Here we have 11 crystals of space group Cmmm that contain tin, and the table gives their volume per atom and band gap as we calculate them with LDA in CP2K. The formula alone fixes the mean atomic mass, so that column needs no calculation.

| crystal | volume per atom (Å³) | band gap (eV) | mean atomic mass (u) |
|---|---|---|---|
| SnPb3Te4 | 31.70 | 0.2 | 156 |
| SnPb3Se4 | 26.66 | 0.0 | 132 |
| Sn3Se2S | 24.90 | 0.0 | 91 |
| SnPb3S4 | 24.09 | 0.0 | 109 |
| Cd2SnPbS4 | 21.57 | 0.0 | 85 |
| Mg2SnPbS4 | 20.97 | 0.0 | 63 |
| Fe2CoSn3 | 16.39 | 0.0 | 88 |
| GeSn3O8 | 11.03 | 1.1 | 46 |
| SiSn3O8 | 10.61 | 1.5 | 43 |
| GeSnO4 | 10.37 | 1.2 | 43 |
| SnSiO4 | 9.61 | 2.4 | 35 |

The table shows a clear tendency. Crystals whose mean atomic mass is higher mostly have a volume per atom that is larger too. Compare SnPb3S4 with Sn3Se2S. With 109 u against 91 u, SnPb3S4 has the higher mean atomic mass, yet its volume per atom of 24.09 Å³ comes out smaller than the 24.90 Å³ we find for Sn3Se2S. The volume per atom increases all the way along this series, where only one element moves down its group: SnPb3S4 24.09 Å³, SnPb3Se4 26.66 Å³, SnPb3Te4 31.70 Å³. We get a mean volume per atom of 10.40 Å³ for the 4 crystals that contain oxygen and 23.75 Å³ for all the others. The volume per atom runs from 9.61 Å³ for SnSiO4 up to 31.70 Å³ for SnPb3Te4.